A table of effective hole mass, density and Young's modulus for crystals of space group P4mm

For 8 crystals of space group P4mm, the effective hole mass, density and Young's modulus were calculated with PBE, using the unnamed code. The results are gathered in the table below. These results do not establish that each crystal can be made. A few of them exist only as entries on paper.

| crystal | hole mass (mₑ) | density (g/cm³) | Young's modulus (GPa) |
|---|---|---|---|
| HfTiPb2O6 | 0.57 | 8.7 | 106 |
| TiSnPb2O6 | 0.64 | 8.1 | 92 |
| HfTi2Pb3O9 | 0.62 | 8.0 | 80 |
| ZrTiPb2O6 | 0.58 | 7.5 | 87 |
| Ti2SnPb3O9 | 0.72 | 7.5 | 83 |
| ZrTi2Pb3O9 | 0.62 | 7.3 | 80 |
| Pb2BrClF2 | 1.36 | 7.0 | 37 |
| Ba2Cd2BiAsF2 | 0.25 | 6.6 | 51 |

Among the crystals in the table, HfTiPb2O6 has the highest Young's modulus (106 GPa), and Pb2BrClF2 has the lowest Young's modulus (37 GPa). If we compare the density with the Young's modulus, we see a general tendency for a higher density to come with a higher Young's modulus. The tendency is not without exceptions. Compare HfTi2Pb3O9 with ZrTiPb2O6: the density of HfTi2Pb3O9, 8.0 g/cm³, is higher than the 7.5 g/cm³ of ZrTiPb2O6, and yet the Young's modulus of HfTi2Pb3O9, 80 GPa, is lower than that of ZrTiPb2O6, 87 GPa.